The table below gives the calculated lattice parameter a and formation energy of 9 crystals of space group P3m1 that contain carbon, obtained with revPBE in GPAW.

| crystal | a (Å) | formation energy (eV/atom) |
|---|---|---|
| Si2Ge2SnC | 3.8615 | 0.27 |
| TaGaC2 | 3.4439 | 0.33 |
| NbGaC2 | 3.4437 | 0.35 |
| HfMoC | 3.1517 | -0.45 |
| ZrTaCN | 3.1491 | -1.00 |
| HfWC | 3.1369 | -0.43 |
| Ta2NbVC2 | 3.0957 | -0.56 |
| Ta2VWC2 | 3.0768 | -0.47 |
| TiWC | 3.0188 | -0.49 |

Crystals with a higher formation energy tend to have a larger lattice parameter a as well. Compare Ta2VWC2 and ZrTaCN: -0.47 eV/atom against -1.00 eV/atom for the formation energy, but 3.0768 Å against 3.1491 Å for the lattice parameter a, so the lattice parameter a of Ta2VWC2 is smaller despite its higher formation energy. The 3 crystals that contain tungsten have a mean lattice parameter a of 3.0775 Å, against 3.3576 Å for the rest.